The table below lists the defect formation energy and outward shift of the neighbours of 14 indium vacancies, calculated with SevenNet-l3i5 in SevenNet.

```
crystal      crystal structure                                       defect  defect formation energy (eV)  mean outward shift of neighbours (Å)
MgAlInO4                  Imma                 In vacancy, cell of 27 atoms                          7.47                                  0.09
Al2GaInO6                   R3                 In vacancy, cell of 39 atoms                          7.21                                  0.08
AlInAs2                     Cm   In vacancy (site 2 of 3), cell of 23 atoms                          1.89                                 −0.36
ZnIn2O4                 spinel                 In vacancy, cell of 27 atoms                          7.86                                  0.19
In2AsN                     R3m   In vacancy (3-fold site), cell of 51 atoms                          2.00                                  0.58
Na3In2Ag                 Fd-3m                 In vacancy, cell of 23 atoms                          0.72                                 −0.04
InN                  rock salt                 In vacancy, cell of 31 atoms                          3.59                                  0.16
BaSrIn2O5                   Cc   In vacancy (6-fold site), cell of 35 atoms                          6.73                                  0.18
AlGa3In2Sb6                 Cm   In vacancy (site 2 of 2), cell of 23 atoms                          1.10                                 −0.34
InAgSe2                  I-42d                 In vacancy, cell of 31 atoms                          3.34                                 −0.28
In3Sb2As                 I-4m2  In vacancy (next to 4 Sb), cell of 29 atoms                          0.89                                 −0.37
AlInCdO4                   R3m                 In vacancy, cell of 27 atoms                          7.84                                  0.21
GaIn2Sb3                  P3m1   In vacancy (site 2 of 2), cell of 23 atoms                          1.03                                 −0.32
Sc4In3N7                  C2/m   In vacancy (site 2 of 2), cell of 27 atoms                          2.49                                  0.14
```

The highest defect formation energy belongs to the In vacancy in ZnIn2O4, and the lowest to the In vacancy in Na3In2Ag. Crystals with a higher defect formation energy mostly have a larger outward shift of the neighbours as well. The In vacancy in MgAlInO4 does not fit this tendency. Its defect formation energy is higher than that of the In vacancy in In2AsN (7.47 eV against 2.00 eV), yet its outward shift of the neighbours is smaller (0.09 Å against 0.58 Å).